# On the ionisation energy and mean nearest-neighbour distance of sheets that contain oxygen

For 11 sheets that contain oxygen, the ionisation energy and mean nearest-neighbour distance were computed with SIESTA 5.4.2 using vdW-DF-C09. The values are collected in the table below.

```
crystal	form	ionisation energy (eV)	mean nearest-neighbour distance (Å)
IO3	single layer	8.07	1.934
CrClO	single layer	5.61	2.079
ZnMoO4	single layer	7.72	1.848
BrO3	single layer	8.14	1.750
PtO2	single layer	7.11	2.039
YIO	single layer	6.30	2.603
MoSnO5	2 layers	8.09	1.886
PbO	single layer	4.41	2.348
MoO3	single layer	8.37	1.778
MgPb3O4	2 layers	4.31	2.147
SnO	4 layers	4.14	2.259
```

The table shows a general tendency for the mean nearest-neighbour distance to decrease with increasing ionisation energy, even if individual crystals depart from it. A comparison of YIO with MgPb3O4 runs the other way. With 6.30 eV against 4.31 eV, the ionisation energy of YIO is higher, while its mean nearest-neighbour distance, 2.603 Å against 2.147 Å, is larger. Of the crystals listed, YIO has the largest mean nearest-neighbour distance, at 2.603 Å, and BrO3 the smallest, at 1.750 Å.